# Maximum atomic spin moments of crystals of space group P6_3/mmc

This table covers 8 crystals of space group P6_3/mmc. The columns give maximum atomic spin moments, calculated with WC using FLEUR. These calculations start from structures already relaxed with PBE. The mean atomic mass comes directly from the formula, not from the calculations.

| crystal | mean atomic mass (u) | max. spin moment of an atom (μB) |
|---|---|---|
| NdO | 80.1 | 3.39 |
| Zr2Fe3Ge | 70.4 | 1.68 |
| TiZn2 | 59.5 | 0.92 |
| TiMn2 | 52.6 | 0.00 |
| Zr2GaFe3 | 70.0 | 1.57 |
| FeGe | 64.2 | 1.98 |
| NbFe2 | 68.2 | 1.29 |
| TiFe2 | 53.2 | 1.60 |

NdO has the largest maximum atomic spin moment in the table, at 3.39 μB. TiMn2 has the smallest, at 0.00 μB. Where the mean atomic mass is higher, the maximum atomic spin moment is usually larger too. One exception involves Zr2GaFe3 and FeGe. Of the two, Zr2GaFe3 has the higher mean atomic mass, 70.0 u to 64.2 u. Its maximum atomic spin moment, at 1.57 μB, is smaller than the 1.98 μB of FeGe. TiMn2 and TiFe2 have nearly the same mean atomic mass, 52.6 u and 53.2 u. Their maximum atomic spin moment differs clearly: 0.00 μB against 1.60 μB.